**Mean nearest-neighbour distance and density for a set of crystals that contain aluminium**

The table below lists the mean nearest-neighbour distance and density of 14 crystals that contain aluminium, as calculated with r2SCAN in VASP 6.6.1. It should be noted that the mean atomic mass is taken from the formula rather than from the calculations.

| crystal | mean atomic mass (u) | mean nearest-neighbour distance (Å) | density (g/cm³) |
|---|---|---|---|
| Al4CuPt2Ir (Cmmm) | 94.23 | 2.5973 | 11.3 |
| Al2Pt (P4/mmm) | 83.01 | 2.5711 | 7.9 |
| Ba2AlOsO6 (Fm-3m) | 58.79 | 2.1318 | 7.9 |
| Ba2AlOsSe6 (Fm-3m) | 96.57 | 2.7118 | 6.4 |
| Y2AlGaN4 (P2/m) | 41.32 | 2.2170 | 5.9 |
| V2AlBiO8 (P-1) | 38.82 | 1.7982 | 5.7 |
| Al2GaN3 (P-3m1) | 27.62 | 2.0436 | 5.3 |
| InAlSb2 (P3m1) | 96.33 | 2.7190 | 5.0 |
| Sc3Al3Ga3In2BN12 (P3) | 34.73 | 1.8975 | 4.8 |
| AlB3Sb2P2 (Amm2) | 45.61 | 2.1325 | 4.5 |
| Al3GaSb3As (Amm2) | 73.86 | 2.5760 | 4.4 |
| Al2CdS2O2 (Imma) | 37.50 | 2.1389 | 4.4 |
| AlGa2In2P5 (R3m) | 55.09 | 2.4077 | 4.1 |
| Al4Br7 (R-3m) | 60.66 | 2.5414 | 3.1 |

The mean nearest-neighbour distance ranges from 1.7982 Å for V2AlBiO8 to 2.7190 Å for InAlSb2. For most entries, a larger mean nearest-neighbour distance is accompanied by a higher mean atomic mass. Y2AlGaN4 and Ba2AlOsO6 run against this tendency. Although Y2AlGaN4 has the larger mean nearest-neighbour distance (2.2170 Å, compared with 2.1318 Å for Ba2AlOsO6), its mean atomic mass of 41.32 u is lower than the 58.79 u of Ba2AlOsO6.